Let's look at 9 films that contain phosphorus. We use VASP with PBE to calculate their band gap, electron affinity and surface energy, and the table sums them up.

```
crystal            crystal structure    film  band gap (eV)  electron affinity (eV)  surface energy (J/m²)
Al2SbP(11-20)                    R3m   8.3 Å           0.94                    4.18                   0.53
AlIn3P4(010)                      Cm  10.3 Å           1.17                    4.16                   0.63
Ga5As2P3(11-20)                  R3m   4.0 Å           1.77                    3.67                   0.49
InBPN(11-20)                     R3m  10.2 Å           0.26                    4.44                   0.80
Ga3In2P5(100)                   Imm2   8.0 Å           1.43                    3.90                   0.63
B2PN(11-20)                      R3m   7.3 Å           0.22                    4.82                   0.49
Ga4InAs2P3(11-20)                R3m   4.0 Å           1.77                    3.67                   0.43
In3SbP2(11-20)                  P3m1   4.4 Å           1.56                    3.62                   0.33
AlIn2SbP2(010)                  Imm2   8.6 Å           0.62                    4.00                   0.54
```

If we compare any two crystals, the one with the larger band gap most often has the smaller electron affinity. Take Ga5As2P3(11-20) and In3SbP2(11-20). The band gap of Ga5As2P3(11-20) is larger, 1.77 eV against 1.56 eV, but its electron affinity, 3.67 eV, is larger than that of In3SbP2(11-20), 3.62 eV.